This section reports calculated ionisation energy, surface energy, minimum direct gap and mean nearest-neighbour distance for 12 films that contain lanthanum. All values come from r2SCAN calculations carried out in the unnamed plane-wave code.

```
crystal         crystal structure    film  ionisation energy (eV)  surface energy (J/m²)  minimum direct gap (eV)  mean nearest-neighbour distance (Å)
LaTaSi2O8(100)              I-4m2  10.3 Å                   7.165                  0.534                      3.5                               1.7246
LaTaO4(010)                  P2/c   5.7 Å                   7.089                  0.661                      4.9                               1.9624
KLaTiO4(100)               P4/nmm   9.5 Å                   4.635                  0.942                      3.0                               2.1053
LaBiO4(001)                  C2/c  10.3 Å                   5.933                  1.043                      1.2                               2.1294
LaY3O6(11-20)                P3m1   7.4 Å                   4.399                  1.334                      3.4                               2.1976
LaYO3(001)                   C2/m  17.2 Å                   5.228                  0.842                      4.1                               2.2812
La2O3(11-20)                P-3m1   7.8 Å                   4.100                  1.115                      3.3                               2.3060
LaZnPO(100)                P4/nmm   8.0 Å                   4.002                  0.968                      1.6                               2.3267
LaAgSO(100)                P4/nmm   4.1 Å                   4.920                  0.802                      1.8                               2.3829
La2SeNF(010)                 C2/m   8.1 Å                   4.035                  0.839                      2.2                               2.4084
La5As4P(100)                 Immm   8.6 Å                   3.519                  1.173                      0.4                               2.9160
LaAs(001)               rock salt   9.2 Å                   3.796                  0.635                      0.2                               3.0424
```

The largest minimum direct gap in the table belongs to LaTaO4(010) (4.9 eV). The smallest minimum direct gap belongs to LaAs(001) (0.2 eV). Crystals with a larger mean nearest-neighbour distance tend, on the whole, to have a smaller minimum direct gap. An exception is LaYO3(001) compared with KLaTiO4(100): although the mean nearest-neighbour distance of LaYO3(001) is larger (2.2812 Å against 2.1053 Å), its minimum direct gap is larger (4.1 eV against 3.0 eV).